Listed below are 8 point defects in crystals that contain strontium with their maximum atomic spin moment and gap between filled and empty levels. All values were calculated with HSE06@PBE, using GPAW 26.7.0. Geometries come from an earlier relaxation with PBE.

```
crystal,crystal structure,defect,max. spin moment of an atom (μB),gap between filled and empty levels (eV)
Sr2Hf7O16,R-3,"Nb-doped, cell of 25 atoms",0.65,1.60
BaSrCl2F2,Imma,"Se-doped, cell of 24 atoms",0.35,1.56
Sr4TaAlO8,C2/m,12.5% N,0.25,2.04
Sr2SnS4,Ama2,"Sr vacancy (6-fold site), cell of 27 atoms",0.25,1.01
Sr2NCl,R-3m,"C-doped, cell of 28 atoms",0.20,1.38
SrS,rock salt,"H interstitial, cell of 33 atoms",0.15,1.50
BaSrF4,Pmn2_1,"F vacancy (next to 3 Ba and 1 Sr), cell of 23 atoms",0.04,1.24
SrI2,Pnma,"I vacancy (3-fold site), cell of 23 atoms",0.03,0.72
```

- Of the crystals listed, Sr4TaAlO8 with 12.5% N has the largest gap between filled and empty levels (2.04 eV). The smallest belongs to the I vacancy in SrI2 (0.72 eV).
- The tendency is for the gap between filled and empty levels to be larger in crystals whose maximum atomic spin moment is larger.
- The Sr vacancy in Sr2SnS4 goes against this. Its maximum atomic spin moment is larger than that of the H interstitial in SrS (0.25 μB against 0.15 μB), yet its gap between filled and empty levels is smaller (1.01 eV against 1.50 eV).